## Computed mean nearest-neighbour distance and density for crystals that contain silver

Below are 9 crystals that contain silver. The columns give their mean nearest-neighbour distance and density. These values come from SevenNet-l3i5 calculations in SevenNet. The mean atomic mass does not come from the calculations. The formula fixes it.

<table>
<tr><th>crystal</th><th>structure</th><th>mean nearest-neighbour distance (Å)</th><th>mean atomic mass (u)</th><th>density (g/cm³)</th></tr>
<tr><td>Na2AgSbBr6</td><td>Fm-3m</td><td>3.03</td><td>75.50</td><td>3.582</td></tr>
<tr><td>Ca2AgO3</td><td>C2/m</td><td>2.25</td><td>39.34</td><td>4.651</td></tr>
<tr><td>AlAgSe2</td><td>I-42d</td><td>2.49</td><td>73.20</td><td>4.789</td></tr>
<tr><td>MgAgF3</td><td>cubic perovskite</td><td>2.16</td><td>37.83</td><td>4.958</td></tr>
<tr><td>ZrAgSiAs</td><td>P4/nmm</td><td>2.74</td><td>75.53</td><td>6.971</td></tr>
<tr><td>Mn3AgN</td><td>Pm-3m</td><td>2.17</td><td>57.34</td><td>7.426</td></tr>
<tr><td>Ag8O3F</td><td>P-3m1</td><td>2.35</td><td>77.50</td><td>8.572</td></tr>
<tr><td>CoCu4Ag</td><td>Pm</td><td>2.53</td><td>70.16</td><td>9.127</td></tr>
<tr><td>AgAuSn2</td><td>Pnnm</td><td>2.87</td><td>135.56</td><td>9.469</td></tr>
</table>

The mean nearest-neighbour distance mostly grows with the mean atomic mass. A few crystals may break this pattern. Ag8O3F and Na2AgSbBr6 go against this tendency. Ag8O3F has the higher mean atomic mass, 77.50 u against 75.50 u. Yet its mean nearest-neighbour distance is smaller, 2.35 Å against 3.03 Å. The mean nearest-neighbour distance ranges from 2.16 Å to 3.03 Å. The low end is MgAgF3. The high end is Na2AgSbBr6.